## Calculated change in volume per atom and distance to the site's neighbours of point defects in crystals that contain indium

For 12 point defects in crystals that contain indium, the change in volume per atom and distance to the site's neighbours were calculated with PBE. The calculations were run in VASP, and the results are collected in the table.

| crystal | crystal structure | defect | change in volume (%) | mean distance to neighbours (Å) |
|---|---|---|---|---|
| In5Sb4As | I-4m2 | 10% Ti | -1.167 | 2.719 |
| InSb | zinc blende | Se-doped, cell of 32 atoms | -0.180 | 2.847 |
| InAgSeO | I2_12_12_1 | 25% Hg | -0.130 | 2.357 |
| ScGaIn2O6 | R3 | W-doped, cell of 40 atoms | -0.049 | 2.117 |
| AlGa2In2P5 | R3m | 20% Si | 0.797 | 2.577 |
| InAlN2 | Cm | Zn-doped, cell of 36 atoms | 0.917 | 2.075 |
| LiInTl2F6 | Fm-3m | Sn-doped, cell of 40 atoms | 0.964 | 2.181 |
| Ga2In3As2P3 | R3m | Sn-doped, cell of 30 atoms | 1.198 | 2.619 |
| GaInP2 | P3m1 | 16.7% Cd | 1.668 | 2.579 |
| GaIn2As3 | P3m1 | 16.7% Te | 6.877 | 2.946 |
| Ga3InO6 | Cm | 16.7% Pb | 6.999 | 2.188 |
| ScAl4InN6 | Cm | 25% Cd | 8.500 | 2.271 |

The distance to the site's neighbours cannot be told from the change in volume per atom here, since no clear relation between the two is found. Among the listed crystals, the change in volume per atom is largest for ScAl4InN6 with 25% Cd, at 8.500 %, and smallest for In5Sb4As with 10% Ti, at -1.167 %. Although the change in volume per atom is nearly the same for GaIn2As3 with 16.7% Te (6.877 %) and Ga3InO6 with 16.7% Pb (6.999 %), their distance to the site's neighbours is not: 2.946 Å for GaIn2As3 with 16.7% Te, 2.188 Å for Ga3InO6 with 16.7% Pb.